We calculated the effective electron mass and density of 12 crystals of space group R3m that contain nitrogen with PBE, using VASP. The results are collected in the table.

```json
[
  {"crystal": "LiNO3", "electron mass (mₑ)": 2.619, "density (g/cm³)": 1.8},
  {"crystal": "KNO3", "electron mass (mₑ)": 2.600, "density (g/cm³)": 2.0},
  {"crystal": "NaNO3", "electron mass (mₑ)": 1.814, "density (g/cm³)": 2.2},
  {"crystal": "Sc2Al2BN5", "electron mass (mₑ)": 1.778, "density (g/cm³)": 3.3},
  {"crystal": "SrCaNCl", "electron mass (mₑ)": 0.605, "density (g/cm³)": 3.4},
  {"crystal": "Sc4GaN5", "electron mass (mₑ)": 0.304, "density (g/cm³)": 3.8},
  {"crystal": "Li7AgAuN3", "electron mass (mₑ)": 0.210, "density (g/cm³)": 4.6},
  {"crystal": "Sc4Al2InN7", "electron mass (mₑ)": 0.477, "density (g/cm³)": 4.9},
  {"crystal": "Sc3AlInN5", "electron mass (mₑ)": 0.476, "density (g/cm³)": 5.1},
  {"crystal": "Si4GeSnN8", "electron mass (mₑ)": 0.301, "density (g/cm³)": 5.2},
  {"crystal": "AlGa4N5", "electron mass (mₑ)": 0.174, "density (g/cm³)": 5.4},
  {"crystal": "LaSc2In2N5", "electron mass (mₑ)": 0.655, "density (g/cm³)": 6.5}
]
```

LiNO3 came out with the largest effective electron mass, 2.619 mₑ, while AlGa4N5 had the smallest effective electron mass, 0.174 mₑ. There was a general trend in the table for the effective electron mass to be smaller when the density was higher.

The trend did not hold for LaSc2In2N5 and Li7AgAuN3: LaSc2In2N5 had the higher density (6.5 g/cm³, against 4.6 g/cm³ for Li7AgAuN3), but its effective electron mass, 0.655 mₑ, was larger than that of Li7AgAuN3, 0.210 mₑ. The effective electron mass showed no steady trend along LiNO3 2.619 mₑ, NaNO3 1.814 mₑ, KNO3 2.600 mₑ, a series in which one element was replaced by the next one down its group. Averaged over the 3 crystals that contain oxygen, the effective electron mass was 2.344 mₑ. For the remaining crystals the mean was 0.553 mₑ.